The table lists 7 crystals that contain gallium. For each, it gives the formation energy, estimated Vickers hardness and volume per atom. The values were calculated with MACE-MPA-0+D3(BJ) in MACE 0.3.16.

| crystal | formation energy (eV/atom) | estimated Vickers hardness (GPa) | volume per atom (Å³) |
|---|---|---|---|
| GaAlN2 (Pmn2_1) | −1.091 | 16.3 | 10.938 |
| GaAlSb2 (Pmn2_1) | −0.102 | 3.9 | 28.801 |
| Al2Ga6P7N (Pm) | −0.417 | 6.3 | 18.948 |
| GaAlP2 (Pmn2_1) | −0.486 | 6.3 | 20.332 |
| Al2GaSbAsP (P1) | −0.318 | 5.3 | 23.494 |
| GaAlAs2 (Pmn2_1) | −0.374 | 5.4 | 22.814 |
| GaIn4SbAs4 (Imm2) | −0.169 | 3.2 | 28.633 |

Formation energy and estimated Vickers hardness tended to move in opposite directions. A higher formation energy usually came with a lower estimated Vickers hardness. The tendency failed for GaAlSb2 and GaIn4SbAs4. GaAlSb2 had a higher formation energy (−0.102 eV/atom against −0.169 eV/atom). But its estimated Vickers hardness of 3.9 GPa was higher than the 3.2 GPa of GaIn4SbAs4. The 3 crystals that contain antimony had a mean estimated Vickers hardness of 4.1 GPa. The others averaged 8.6 GPa. The highest estimated Vickers hardness belonged to GaAlN2. It came to 16.3 GPa. The lowest belonged to GaIn4SbAs4, at 3.2 GPa.